This table holds calculated bulk modulus and mean nearest-neighbour distance for 8 crystals with the rock-salt structure. The method was rVV10, and the program Quantum ESPRESSO.

```
crystal	bulk modulus (GPa)	mean nearest-neighbour distance (Å)
BN	354	1.7696
ZrN	242	2.3133
ScN	198	2.2641
MgO	153	2.1263
InN	151	2.3745
CdO	130	2.3947
ZrAs	113	2.7578
ZrSi	110	2.7131
```

The largest mean nearest-neighbour distance in the table is that of ZrAs, at 2.7578 Å, and the smallest is that of BN, at 1.7696 Å. A larger mean nearest-neighbour distance mostly goes together with a lower bulk modulus in this table. An exception is found in ZrN and MgO: the mean nearest-neighbour distance of ZrN is larger (2.3133 Å against 2.1263 Å), but its bulk modulus of 242 GPa is higher than the 153 GPa of MgO.